**Calculated basal-plane phonon-limited resistivity at 300 K, c-axis Drude plasma energy, volume per atom and density of crystals that contain nitrogen**

This table shows the basal-plane phonon-limited resistivity at 300 K, c-axis Drude plasma energy, volume per atom and density of 6 crystals that contain nitrogen. None of the values is measured: all were calculated in the unnamed code with r2SCAN. Calculations of this kind do not tell us whether all of these crystals can actually be made, and some of them exist only on paper.

```
crystal  structure  basal-plane phonon-limited resistivity at 300 K (μΩ cm)  c-axis Drude plasma energy (eV)  volume per atom (Å³)  density (g/cm³)
TiVCN          R3m                                                    36.46                            4.036                 9.252             5.60
HfTaN2       P-6m2                                                    41.39                            5.769                11.050            14.56
ZrTaN2       P-6m2                                                    39.80                            5.719                11.235            11.09
ZrTaVN3        P-6                                                    62.02                            3.678                11.046             9.15
VW2N3          R32                                                    19.50                            6.584                 9.642            13.22
TiTaCN         R3m                                                    15.10                            5.126                10.400            10.17
```

There is a tendency in the table for the density to be higher where the c-axis Drude plasma energy is higher. TiVCN and ZrTaVN3 are one example that goes against this tendency. TiVCN has the higher c-axis Drude plasma energy (4.036 eV against 3.678 eV), but its density is lower: 5.60 g/cm³ against 9.15 g/cm³. The c-axis Drude plasma energy ranges from 3.678 eV for ZrTaVN3 to 6.584 eV for VW2N3.